For 21 arsenic-doped crystals, the change in volume per atom and distance to the site's neighbours were calculated with PET-OMat-S using UPET 0.3.1. The results are tabulated below.

| crystal | crystal structure | defect | change in volume (%) | mean distance to neighbours (Å) |
|---|---|---|---|---|
| ZrWN2 | P-6m2 | As-doped, cell of 32 atoms | 4.49 | 2.460 |
| GeSb2Te2Se2 | R-3m | As-doped, cell of 28 atoms | 1.78 | 2.992 |
| GaInS3 | R32 | As-doped, cell of 30 atoms | 1.56 | 2.650 |
| W2MoSi4Ge2 | Imm2 | As-doped, cell of 27 atoms | 0.92 | 2.696 |
| TaNbMoP3 | R3 | As-doped, cell of 24 atoms | 0.91 | 2.575 |
| Si11Ge3 | R3m | As-doped, cell of 42 atoms | 0.32 | 2.458 |
| LaMn2Si2 | I4/mmm | As-doped, cell of 25 atoms | 0.31 | 2.422 |
| Mg2ZnSe2S | Cmc2_1 | As-doped, cell of 48 atoms | 0.31 | 2.496 |
| Cd4Hg2Se5S | P3m1 | As-doped, cell of 36 atoms | 0.17 | 2.598 |
| Mn2IrGe | F-43m | As-doped, cell of 32 atoms | 0.15 | 2.545 |
| PbSnS2 | R-3m | As-doped, cell of 28 atoms | 0.12 | 2.930 |
| Si6Ge5C | P3m1 | As-doped, cell of 36 atoms | 0.06 | 2.427 |
| Cd2TeSe | P-4m2 | As-doped, cell of 32 atoms | 0.05 | 2.612 |
| Sc4Se2SO3 | C2 | As-doped, cell of 40 atoms | 0.02 | 2.686 |
| AlRu | CsCl type | As-doped, cell of 32 atoms | -0.03 | 2.548 |
| Si4GeC3 | P-43m | As-doped, cell of 32 atoms | -0.43 | 2.242 |
| Cu2ZnSnSe4 | I-4 | As-doped, cell of 40 atoms | -0.51 | 2.593 |
| ScAuSn | half-Heusler | As-doped, cell of 24 atoms | -0.77 | 2.835 |
| MgZnTe2 | P-4m2 | As-doped, cell of 32 atoms | -1.22 | 2.495 |
| Pb6Te5Se | C2/m | As-doped, cell of 24 atoms | -2.11 | 3.046 |
| Mn2Cd3Te5 | R3m | As-doped, cell of 30 atoms | -2.37 | 2.539 |

The change in volume per atom was largest for As-doped ZrWN2, with 4.49 %, and smallest for As-doped Mn2Cd3Te5, with -2.37 %. The distance to the site's neighbours and the change in volume per atom showed no evident connection across these crystals. The distance to the site's neighbours hardly differed between As-doped ZrWN2 (2.460 Å) and As-doped Si11Ge3 (2.458 Å), while the change in volume per atom did: 4.49 % against 0.32 %.